Listed below are 10 point defects in crystals that contain tin, each with its distance to the site's neighbours and change in volume per atom, all calculated with rVV10 as implemented in the unnamed plane-wave code.

| crystal | crystal structure | defect | mean distance to neighbours (Å) | change in volume (%) |
|---|---|---|---|---|
| CuSn3O4 | P4mm | Al-doped, cell of 32 atoms | 1.841 | 2.353 |
| Ge7SnSe8 | Cm | Bi-doped, cell of 32 atoms | 2.865 | 1.027 |
| Ga2SnI6 | R3 | Bi-doped, cell of 36 atoms | 3.215 | 0.106 |
| GeSnSe2 | Pmn2_1 | Br-doped, cell of 32 atoms | 2.992 | 0.087 |
| SnSe2 | CdI2 type | Zr-doped, cell of 27 atoms | 2.751 | -0.091 |
| Ge4SnTe4S | R3m | Sb-doped, cell of 30 atoms | 2.804 | -0.099 |
| Sn3Te4 | R-3m | As-doped, cell of 28 atoms | 3.052 | -0.812 |
| SnSb4Te7 | P-3m1 | Ge-doped, cell of 36 atoms | 3.104 | -1.171 |
| Sn3F8 | P2_1/c | In-doped, cell of 44 atoms | 2.126 | -1.342 |
| Sn2Sb2Te4S | P-3m1 | Ge-doped, cell of 36 atoms | 3.102 | -1.343 |

The table offers no clear connection between the distance to the site's neighbours of a crystal and its change in volume per atom. Of the crystals listed, Bi-doped Ga2SnI6 has the largest distance to the site's neighbours, at 3.215 Å, and Al-doped CuSn3O4 the smallest distance to the site's neighbours, at 1.841 Å.